**Minimum direct gap and formation energy across crystals of four elements**

This brief covers 12 crystals of four elements. The minimum direct gap and formation energy in the table come from my PBEsol calculations in GPAW.

```
crystal                minimum direct gap (eV)  formation energy (eV/atom)
ZnSiSbAs (I2_12_12_1)                    0.308                       -0.03
ZnAl2GeN4 (Pm)                           1.467                       -0.83
YInSeS (R3m)                             1.691                       -1.35
LaSc4InN6 (C2/m)                         1.395                       -1.48
Na2MoSnO6 (R-3)                          2.461                       -1.89
Ba2NbBiO6 (Pmm2)                         2.214                       -2.43
Ca2HfPbO6 (I4/m)                         2.342                       -2.53
Y2AsPO8 (I-42d)                          4.480                       -2.54
ScAl3Cd2O8 (R-3m)                        2.454                       -2.58
CaHfSO2 (P4/mmm)                         2.686                       -2.68
BaZr2SnO6 (Pmm2)                         2.914                       -2.94
Zr2HfTiO8 (P-42m)                        3.422                       -3.42
```

Of all entries, ZnSiSbAs shows the highest formation energy, -0.03 eV/atom. At the other end is Zr2HfTiO8, with -3.42 eV/atom. I see a tendency for a larger minimum direct gap to go with a lower formation energy. It is not without exceptions. I note an exception in Na2MoSnO6 and Ca2HfPbO6. The minimum direct gap is 2.461 eV for Na2MoSnO6 and 2.342 eV for Ca2HfPbO6, and the formation energy is -1.89 eV/atom and -2.53 eV/atom, so the formation energy of Na2MoSnO6 is higher. A second exception: Y2AsPO8 has the larger minimum direct gap (4.480 eV against 2.686 eV for CaHfSO2), yet its formation energy is higher (-2.54 eV/atom against -2.68 eV/atom). The 8 crystals that contain oxygen have a mean formation energy of -2.63 eV/atom. The others average -0.92 eV/atom.